Calculated band gaps for crystals that contain tellurium

The band gaps shown here were obtained from HLE17 calculations in VASP for 7 crystals that contain tellurium. The atomic positions and cell shapes came from an earlier relaxation with HSE06+D3. No calculation was needed for the mean atomic mass, as it was obtained from the formula of each crystal.

```
crystal	structure	mean atomic mass (u)	band gap (eV)
Bi2Te3	R-3m	160.2	0.79
Bi2Te2S	R-3m	141.0	0.79
W2TeSe2S	P3m1	114.2	0.60
Sc2Te2S	R-3m	75.4	0.48
Mg2In2Te2S3	P-3m1	70.0	1.82
Mg2Ga2Te2S3	P-3m1	59.9	1.93
Mg2Al2Te2S3	P-3m1	50.4	2.96
```

When the crystals were compared, those with a larger band gap mostly had a lower mean atomic mass. An exception to this was Bi2Te3: its band gap (0.79 eV) was larger than that of Sc2Te2S (0.48 eV), but its mean atomic mass (160.2 u) was higher than that of Sc2Te2S (75.4 u). The band gap decreased steadily along the series Mg2Al2Te2S3 2.96 eV, Mg2Ga2Te2S3 1.93 eV, Mg2In2Te2S3 1.82 eV, in which one element moved down its group.